Films with (110) faces: work function and density of states near the Fermi level

Below you'll find the work function and density of states near the Fermi level of 10 films with (110) faces. Everything was calculated in GPAW at the PW91 level. The atomic positions and cells were relaxed with PBE first.

| crystal | crystal structure | film | work function (eV) | DOS within 0.2 eV of the Fermi level (states/eV per atom) |
|---|---|---|---|---|
| InAu2Sn2Bi(110) | – | 9 Å, Bi at the surface | 4.198 | 0.54 |
| ZrCdCu2(110) | Heusler | 9.1 Å | 4.052 | 0.59 |
| NiIrSi2(110) | Pmc2_1 | 8.7 Å | 4.632 | 0.42 |
| ScRu(110) | CsCl type | 13.6 Å | 4.145 | 0.88 |
| WSi2(110) | I4/mmm | 11.4 Å | 4.332 | 0.49 |
| Ni2SiGe(110) | Pmm2 | 6.9 Å | 4.737 | 0.37 |
| HfC(110) | rock salt | 11.5 Å | 3.713 | 0.36 |
| MnO(110) | rock salt | 9.4 Å | 3.519 | 0.58 |
| LaAs(110) | rock salt | 19.7 Å | 3.423 | 0.22 |
| ZrHfZn2(110) | P4mm | 8.7 Å | 3.865 | 0.87 |

There's no obvious trend connecting density of states near the Fermi level with work function in these data.